Here are 9 crystals of space group Imm2 that contain nitrogen, with their longitudinal speed of sound and Poisson's ratio as calculated with PET-OMAD-S using UPET 0.3.1.

\begin{tabular}{lrr}
\hline
crystal & longitudinal speed of sound (km/s) & Poisson's ratio \\
\hline
Al3PN2 & 9.2 & 0.255 \\
Ti2W2CN & 5.6 & 0.312 \\
MgZnW2N4 & 6.5 & 0.257 \\
YSc2In3N6 & 6.9 & 0.248 \\
YSc3InN5 & 7.9 & 0.226 \\
Ga3In2As3N2 & 4.8 & 0.301 \\
ZrHfNbN3 & 6.7 & 0.273 \\
Ta2NbN3 & 6.7 & 0.237 \\
Zr3Hf3N8 & 6.6 & 0.266 \\
\hline
\end{tabular}

Looking at Poisson's ratio alone, Ti2W2CN leads with 0.312, and YSc3InN5 trails with 0.226. By and large, the higher the longitudinal speed of sound, the lower the Poisson's ratio. Al3PN2 and Ta2NbN3 go against this tendency. Al3PN2 has the higher longitudinal speed of sound (9.2 km/s against 6.7 km/s), yet its Poisson's ratio is higher than that of Ta2NbN3: 0.255 compared with 0.237.